Calculated Poisson's ratio, elastic constant C12 and estimated Vickers hardness for crystals that contain gallium

This data set lists the Poisson's ratio, elastic constant C12 and estimated Vickers hardness of 16 crystals that contain gallium, all calculated with MACE-MPA-0 in MACE.

```
crystal        structure  Poisson's ratio  C12 (GPa)  estimated Vickers hardness (GPa)
Ga2SbP             P-4m2           0.2735      27.24                              4.86
Ga3InAs4           P-43m           0.3048      47.82                              3.83
Al4Ga3As7            R3m           0.3032      53.76                              5.21
Al4GaSb2As3        I-4m2           0.3051      29.33                              4.40
GaInAs2            P-4m2           0.3073      23.25                              3.71
Ga2InB2Sb5           R3m           0.3178      32.40                              3.38
Ga5P4N               R3m           0.2946      58.94                              5.89
GaP          zinc blende           0.2806      60.00                              6.22
GaN          zinc blende           0.2364     118.49                             14.78
Ga5SbAs2P2           R3m           0.2786      40.28                              5.00
Ga2BP3              P3m1           0.2939      64.48                              6.49
GaAlAs2              R3m           0.3004      53.38                              5.18
GaIn2As2P          I-4m2           0.3113      27.89                              3.91
AlGa2SbAs2         I-4m2           0.2871      21.19                              4.40
Ga2AsP             P-4m2           0.2686      35.38                              6.29
Al3Ga3In2N8          P-4           0.2702     135.09                             14.03
```

The elastic constant C12 and the estimated Vickers hardness tend to go together in this table: a higher elastic constant C12 usually comes with a higher estimated Vickers hardness. Not every pair follows the trend. Ga2InB2Sb5, whose elastic constant C12 is higher than that of AlGa2SbAs2 (32.40 GPa versus 21.19 GPa), has an estimated Vickers hardness of 3.38 GPa, which is lower than the 4.40 GPa found for AlGa2SbAs2. Ga3InAs4 and Ga2SbP also go against the tendency. Of the two, Ga3InAs4 has the higher elastic constant C12 (47.82 GPa versus 27.24 GPa), and still its estimated Vickers hardness is lower, with 3.83 GPa for Ga3InAs4 against 4.86 GPa for Ga2SbP. For the 3 crystals in the table that contain nitrogen, the elastic constant C12 averages 104.17 GPa, while the remaining crystals average 39.72 GPa. Of all crystals in the table, Al3Ga3In2N8 has the highest elastic constant C12 (135.09 GPa) and AlGa2SbAs2 the lowest (21.19 GPa). The calculations say nothing about whether all of these crystals can be made, and a few of them exist only on paper.